**Table of distance to the site's neighbours, maximum atomic spin moment and change in volume per atom for point defects in crystals that contain cobalt**

The table lists the distance to the site's neighbours, maximum atomic spin moment and change in volume per atom of 19 point defects in crystals that contain cobalt. All values come from calculations with PBE in the unnamed code.

```
crystal,crystal structure,defect,mean distance to neighbours (Å),max. spin moment of an atom (μB),change in volume (%)
LiCo2O4,P2/m,12.5% Fe,1.88,1.83,0.3
CoNi3O4,Cmmm,"Fe-doped, cell of 32 atoms",2.11,3.66,0.3
Li2TiCoO4,C2/m,8.33% Ni,2.12,2.43,0.1
Co2NiSi6,P-3m1,25% Mn,2.38,1.35,1.4
FeCo,C2/m,12.5% Ni,2.48,2.71,0.2
Al2CoNi,Heusler,"Fe-doped, cell of 32 atoms",2.49,0.83,0.1
Mn2FeCo3Ni6,Pmm2,8.33% Li,2.53,3.05,0.2
Co2Ni2Ru,R-3m,25% Mn,2.54,1.78,-0.1
Ti4Co7Ge6,Im-3m,7.14% Au,2.54,0.40,2.3
Fe5Co2,Fmmm,"25% Pt, +1.2% biaxial strain in the (001) plane",2.55,2.72,1.9
Co3Mo,P6_3/mmc,"Ru-doped, cell of 24 atoms",2.57,0.55,1.5
Al6CoRh3Ru2,Pmmm,16.7% Fe,2.58,1.67,-0.6
TaNb2Co8Ni,Pmm2,12.5% Mn,2.59,1.60,0.5
Fe2Co2Ni3Pt,P4mm,"Au-doped, cell of 32 atoms",2.64,2.98,2.1
Co3RuSi3Ge,R3,"Pd-doped, cell of 32 atoms",2.65,0.28,0.2
MnCoNiPd,Pmmm,25% Zn,2.65,3.38,1.5
InFe2Co4Sb,R-3m,"Hg-doped, cell of 32 atoms",2.78,2.96,0.1
FeCo6Pt7,P4/mmm,14.3% Pb,2.89,3.05,5.1
Al7Co4Cu3,P3m1,16.7% Cd,2.94,1.22,3.3
```

No clear pattern connects the maximum atomic spin moments in this table with the changes in volume per atom.